Calculated values of the longitudinal speed of sound and shear modulus are presented for 14 crystals that contain scandium. The calculations were carried out with the unnamed plane-wave code at the PBEsol level.

```json
[
  {"crystal": "Sc3InN4", "structure": "Pmmm", "longitudinal speed of sound (km/s)": 8.378, "shear modulus (GPa)": 137},
  {"crystal": "Sc3Ga2InN6", "structure": "Cm", "longitudinal speed of sound (km/s)": 7.669, "shear modulus (GPa)": 112},
  {"crystal": "LaScAlGaO6", "structure": "R3", "longitudinal speed of sound (km/s)": 7.181, "shear modulus (GPa)": 90},
  {"crystal": "ScNiSb", "structure": "half-Heusler", "longitudinal speed of sound (km/s)": 5.590, "shear modulus (GPa)": 73},
  {"crystal": "YScGa2O6", "structure": "R3", "longitudinal speed of sound (km/s)": 7.117, "shear modulus (GPa)": 73},
  {"crystal": "Sc2Si2O7", "structure": "C2/m", "longitudinal speed of sound (km/s)": 8.811, "shear modulus (GPa)": 73},
  {"crystal": "ScInO3", "structure": "R3c", "longitudinal speed of sound (km/s)": 6.890, "shear modulus (GPa)": 71},
  {"crystal": "LaSc2GaO6", "structure": "R3", "longitudinal speed of sound (km/s)": 6.830, "shear modulus (GPa)": 70},
  {"crystal": "YScV2O8", "structure": "I-4", "longitudinal speed of sound (km/s)": 7.168, "shear modulus (GPa)": 56},
  {"crystal": "YScSb", "structure": "P4/nmm", "longitudinal speed of sound (km/s)": 4.877, "shear modulus (GPa)": 45},
  {"crystal": "ScN", "structure": "zinc blende", "longitudinal speed of sound (km/s)": 7.769, "shear modulus (GPa)": 44},
  {"crystal": "Mg2Sc6N", "structure": "Fm-3m", "longitudinal speed of sound (km/s)": 6.367, "shear modulus (GPa)": 42},
  {"crystal": "Sc2GaAg", "structure": "P4/mmm", "longitudinal speed of sound (km/s)": 4.907, "shear modulus (GPa)": 38},
  {"crystal": "Th3Sc", "structure": "Cu3Au type", "longitudinal speed of sound (km/s)": 3.115, "shear modulus (GPa)": 34}
]
```

Sc3InN4 shows the highest shear modulus of the set (137 GPa). At the other end lies Th3Sc, with 34 GPa. A higher shear modulus is, for the most part, accompanied by a higher longitudinal speed of sound. One exception is ScNiSb relative to ScN. The shear modulus is 73 GPa for ScNiSb and 44 GPa for ScN, but the longitudinal speed of sound of ScNiSb, 5.590 km/s, is lower than the 7.769 km/s of ScN. A second counter-example is provided by Sc3Ga2InN6 and Sc2Si2O7, where Sc3Ga2InN6 has the higher shear modulus (112 GPa and 73 GPa, respectively) but its longitudinal speed of sound is lower (7.669 km/s and 8.811 km/s, respectively). The mean shear modulus is 107 GPa for the 3 crystals that contain indium and 58 GPa for all others.